## Calculated work function and density of states near the Fermi level for films that contain titanium

With r2SCAN in GPAW, we calculate the work function and density of states near the Fermi level of 11 films that contain titanium and list them below. The structures come from an earlier relaxation with PBE.

| crystal | crystal structure | film | work function (eV) | DOS within 0.2 eV of the Fermi level (states/eV per atom) |
|---|---|---|---|---|
| TiVSi4(110) | F222 | 8.1 Å | 4.140 | 0.61 |
| Ti2Fe(001) | – | 12 Å, Fe at the surface | 3.922 | 1.43 |
| HfTiSi2(010) | P2_1/m | 3.7 Å | 4.196 | 0.58 |
| TiSiGe(001) | C2/c | 10.9 Å | 3.963 | 0.62 |
| TiGe2(001) | Fddd | 8.8 Å | 3.921 | 0.87 |
| ZrTiSi2(010) | – | 14 Å, Zr at the surface | 2.559 | 0.49 |
| TiGa6W(010) | C2/m | 7.6 Å | 4.437 | 0.57 |
| TiCoSi(100) | Pnma | 12.2 Å | 4.887 | 0.85 |
| Ti3H4Cl2(101) | – | 8 Å, Cl at the surface | 3.901 | 0.37 |
| ZrTiGe2(010) | Amm2 | 7.7 Å | 3.743 | 0.70 |
| TiTaSi2(11-20) | R-3m | 7.2 Å | 4.613 | 0.68 |

We find the largest work function for TiCoSi(100), at 4.887 eV, and the smallest work function for ZrTiSi2(010), at 2.559 eV. Across the table, the density of states near the Fermi level and the work function vary without a clear pattern between them.